The mean nearest-neighbour distance, density and density of states near the Fermi level of crystals that contain lead

Using VASP and the r2SCAN+rVV10 method, we computed the mean nearest-neighbour distance, density and density of states near the Fermi level for 9 crystals that contain lead, and the table gathers them in one place. Only the mean atomic mass does not come from the calculations, since it is determined by the formula.

```
crystal            mean atomic mass (u)  mean nearest-neighbour distance (Å)  density (g/cm³)  DOS within 0.2 eV of the Fermi level (states/eV per atom)
CdPbSe2 (P-6m2)                  119.39                                 2.70              5.7                                                      0.297
GePb (P3m1)                      139.91                                 2.80              8.5                                                      0.342
CdPbTe2 (P-6m2)                  143.70                                 2.89              5.8                                                      0.265
SiGe2Pb (P-4m2)                   95.14                                 2.51              6.1                                                      0.060
Ga2Pb2Te5 (P-3m1)                132.43                                 2.97              7.3                                                      0.202
PdPb2 (I4/mmm)                   173.61                                 2.95             11.9                                                      0.580
YPb3 (Cu3Au type)                177.63                                 3.42             10.4                                                      0.555
SnPb (P3m1)                      162.95                                 3.05              8.4                                                      0.415
GePb2C2 (R3m)                    102.21                                 2.22              9.0                                                      0.384
```

Of all the crystals in the table, PdPb2 has the highest density of states near the Fermi level, at 0.580 states/eV per atom, and SiGe2Pb has the lowest, at 0.060 states/eV per atom. As a rule of thumb, the density follows the density of states near the Fermi level here. A crystal whose density of states near the Fermi level is higher mostly has a density that is higher. The tendency does not hold everywhere. Compared with SiGe2Pb, CdPbSe2 has a higher density of states near the Fermi level (0.297 states/eV per atom against 0.060 states/eV per atom) but a lower density (5.7 g/cm³ against 6.1 g/cm³).